Using VASP at the PBE level, we calculated the density and volume per atom of 16 crystals of space group Cm that contain germanium. The table summarizes the results. The mean atomic mass is not a calculated result but follows from the chemical formula. Some of the crystals considered here are hypothetical, and calculations of this type cannot show whether they can be prepared.

| crystal | mean atomic mass (u) | density (g/cm³) | volume per atom (Å³) |
|---|---|---|---|
| Ge2Sb2Te5 | 114.09 | 5.89 | 32.17 |
| GeSn2Te2Se | 107.37 | 5.96 | 29.93 |
| Sc2Ge2Te5 | 97.02 | 5.46 | 29.51 |
| Ge2BiSbSe5 | 96.76 | 5.67 | 28.33 |
| Ge2Sb2Se5 | 87.07 | 5.33 | 27.13 |
| SiGe3Sn2 | 80.57 | 4.94 | 27.06 |
| GePb2C | 124.76 | 8.05 | 25.72 |
| Ge2Sb2S5 | 61.01 | 4.03 | 25.16 |
| Si7Ge3Sn3C | 55.90 | 4.16 | 22.32 |
| Si2Ge | 42.93 | 3.33 | 21.42 |
| HfSi2Ge3 | 75.42 | 5.98 | 20.95 |
| Si4Ge2Sn3C5 | 48.13 | 5.11 | 15.63 |
| Si5GeC2 | 29.63 | 3.18 | 15.47 |
| GeSnO3 | 47.87 | 5.27 | 15.07 |
| Si5Ge2C3 | 32.17 | 3.80 | 14.04 |
| Zr2HfGeO8 | 46.80 | 5.71 | 13.60 |

In most cases, the volume per atom is larger where the mean atomic mass is higher. Compared with Sc2Ge2Te5, GePb2C has a higher mean atomic mass, 124.76 u against 97.02 u, and nevertheless a smaller volume per atom, 25.72 Å³ against 29.51 Å³. The volume per atom spans from 13.60 Å³ for Zr2HfGeO8 to 32.17 Å³ for Ge2Sb2Te5.